This table reports the surface energy and mean nearest-neighbour distance of 14 films with (001) faces, calculated with SevenNet-l3i5 using SevenNet 0.13.0.

```json
[
  {"crystal": "MnS(001)", "crystal structure": "rock salt", "film": "15.3 Å", "surface energy (J/m²)": 0.2, "mean nearest-neighbour distance (Å)": 2.5433},
  {"crystal": "PdSe2(001)", "crystal structure": "Pa-3", "film": "12.4 Å", "surface energy (J/m²)": 0.0, "mean nearest-neighbour distance (Å)": 2.4846},
  {"crystal": "TiSi(001)", "crystal structure": "Pnma", "film": "9.9 Å", "surface energy (J/m²)": 2.4, "mean nearest-neighbour distance (Å)": 2.4724},
  {"crystal": "Ni2Cu2Ru(001)", "crystal structure": "C2/m", "film": "12.2 Å", "surface energy (J/m²)": 1.8, "mean nearest-neighbour distance (Å)": 2.4714},
  {"crystal": "IrSi(001)", "crystal structure": "Pnma", "film": "9.4 Å", "surface energy (J/m²)": 1.4, "mean nearest-neighbour distance (Å)": 2.3865},
  {"crystal": "Co(001)", "crystal structure": "fcc", "film": "8.7 Å", "surface energy (J/m²)": 2.2, "mean nearest-neighbour distance (Å)": 2.3694},
  {"crystal": "YIn2N3(001)", "crystal structure": "Immm", "film": "5.0 Å", "surface energy (J/m²)": 1.8, "mean nearest-neighbour distance (Å)": 2.3458},
  {"crystal": "FeSi(001)", "crystal structure": "P2_13", "film": "8.8 Å", "surface energy (J/m²)": 1.8, "mean nearest-neighbour distance (Å)": 2.3098},
  {"crystal": "NiSi(001)", "crystal structure": "Pnma", "film": "8.3 Å", "surface energy (J/m²)": 1.6, "mean nearest-neighbour distance (Å)": 2.2836},
  {"crystal": "ZrN(001)", "crystal structure": "rock salt", "film": "11.5 Å", "surface energy (J/m²)": 1.3, "mean nearest-neighbour distance (Å)": 2.2434},
  {"crystal": "SrZrO3(001)", "crystal structure": "Pnma", "film": "8.6 Å", "surface energy (J/m²)": 1.1, "mean nearest-neighbour distance (Å)": 2.1417},
  {"crystal": "Ga2O3(001)", "crystal structure": "C2/m", "film": "11.4 Å", "surface energy (J/m²)": 1.0, "mean nearest-neighbour distance (Å)": 1.8680},
  {"crystal": "FeB4(001)", "crystal structure": "Pnnm", "film": "7.5 Å", "surface energy (J/m²)": 3.1, "mean nearest-neighbour distance (Å)": 1.7601},
  {"crystal": "ZrSiO4(001)", "crystal structure": "I4_1/a", "film": "8.0 Å", "surface energy (J/m²)": 0.9, "mean nearest-neighbour distance (Å)": 1.7472}
]
```

Comparing the surface energy with the mean nearest-neighbour distance across the table reveals no systematic trend. Across the table, the surface energy ranges from 0.0 J/m² for PdSe2(001) to 3.1 J/m² for FeB4(001).